Calculations with PBE+D3(BJ), run in ABINIT 10.8.3, supplied the volume per atom and density of the 12 crystals of two elements collected in the table below. The mean atomic mass listed in the table is not a result of the calculations. It follows directly from the chemical formula.

| crystal | volume per atom (Å³) | density (g/cm³) | mean atomic mass (u) |
|---|---|---|---|
| SiS2 (I-42d) | 21.26 | 2.401 | 30.7 |
| SiO2 (P6_222) | 13.72 | 2.423 | 20.0 |
| MgBr2 (CdI2 type) | 26.42 | 3.858 | 61.4 |
| MgSe (rock salt) | 19.97 | 4.294 | 51.6 |
| SnS2 (CdI2 type) | 22.55 | 4.487 | 60.9 |
| GeSe2 (Ibam) | 28.10 | 4.543 | 76.9 |
| SnSe2 (Ibam) | 31.45 | 4.870 | 92.2 |
| InSe (P6_3/mmc) | 29.48 | 5.457 | 96.9 |
| CdI2 (CdI2 type) | 35.44 | 5.719 | 122.1 |
| ZnSe (P6_222) | 20.38 | 5.881 | 72.2 |
| SnSe2 (P6_3mc) | 25.50 | 6.004 | 92.2 |
| CdS (rock salt) | 19.93 | 6.019 | 72.2 |

Of all the crystals listed, CdI2 has the largest volume per atom, namely 35.44 Å³, and SiO2 the smallest, namely 13.72 Å³. In most cases, the crystals with the higher mean atomic mass are also the ones with the larger volume per atom.

CdS and SiS2 go against the tendency: CdS has the higher mean atomic mass of the two (72.2 u against 30.7 u), while its volume per atom is smaller (19.93 Å³ against 21.26 Å³). Another counterexample comes from ZnSe and SnS2. Although ZnSe has a higher mean atomic mass (72.2 u versus 60.9 u), its volume per atom is smaller than that of SnS2, at 20.38 Å³ against 22.55 Å³.